A table of point defects in crystals that contain tin with their outward shift of the neighbours and density of states near the Fermi level

In the table, 19 point defects in crystals that contain tin appear with their outward shift of the neighbours and density of states near the Fermi level. Each value was calculated with r2SCAN in the unnamed plane-wave code.

```
crystal      crystal structure                                                       defect  mean outward shift of neighbours (Å)  DOS within 0.4 eV of the Fermi level (states/eV per atom)
CaLaSn                P6_3/mmc                                 La vacancy, cell of 35 atoms                                  -0.1                                                       0.58
CuPd2Sn                 P4/mmm                                 Cu vacancy, cell of 31 atoms                                   0.0                                                       0.36
Re3SnTe4S4                 R3m  Sn-on-Te antisite (next to 2 Re and 1 Sn), cell of 24 atoms                                   0.0                                                       0.40
CuAu5Sn6                 P-3m1                   Au vacancy (site 2 of 3), cell of 35 atoms                                  -0.1                                                       0.33
Pt3Sn4                    R-3m                   Sn vacancy (7-fold site), cell of 27 atoms                                   0.0                                                       0.33
SiGe5Sn2                   R3m           Ge-on-Sn antisite (next to 4 Ge), cell of 32 atoms                                  -0.1                                                       0.06
Cu3Au4PdSn4               C2/m            Pd-on-Cu antisite (site 1 of 3), cell of 36 atoms                                   0.0                                                       0.33
ScAgSn                   P-62m                                 Sc vacancy, cell of 26 atoms                                   0.0                                                       0.37
BaZnSnSb2               Cmc2_1                          Sn-on-Zn antisite, cell of 30 atoms                                   0.2                                                       0.21
Pd5GeSn                 P4/mmm           Sn-on-Pd antisite (12-fold site), cell of 28 atoms                                   0.0                                                       0.32
AuSn4                     C2/c                                 Au vacancy, cell of 29 atoms                                  -0.2                                                       0.41
Zr2SnC                P6_3/mmc                                  C vacancy, cell of 31 atoms                                   0.1                                                       0.43
Si5Ge2SnC4                P3m1                   Ge vacancy (3-fold site), cell of 47 atoms                                  -0.4                                                       0.11
Ge3Sn                     Fmm2  Sn-on-Ge antisite (next to 2 Ge and 2 Sn), cell of 32 atoms                                   0.1                                                       0.07
TaSn2                   I4/mcm                          Ta-on-Sn antisite, cell of 24 atoms                                  -0.1                                                       0.45
Cu8Ag3AuSn4                 Cm            Ag-on-Cu antisite (site 6 of 6), cell of 32 atoms                                   0.0                                                       0.27
SiGe6Sn                    R3m                   Ge vacancy (site 6 of 6), cell of 31 atoms                                  -0.1                                                       0.13
GaCu6Sn                  P-6m2                   Cu vacancy (site 2 of 2), cell of 23 atoms                                   0.0                                                       0.31
SnTe2                    Fd-3m                                 Te vacancy, cell of 23 atoms                                   0.3                                                       0.37
```

Reading down the column, we found the highest density of states near the Fermi level for the La vacancy in CaLaSn (0.58 states/eV per atom) and the lowest density of states near the Fermi level for the Ge-on-Sn antisite in SiGe5Sn2 (0.06 states/eV per atom). In this table, the outward shift of the neighbours and the density of states near the Fermi level showed no clear relation to each other. We split the table into the 3 crystals that contain silicon and the others. The mean density of states near the Fermi level was 0.10 states/eV per atom for the first group and 0.35 states/eV per atom for the second.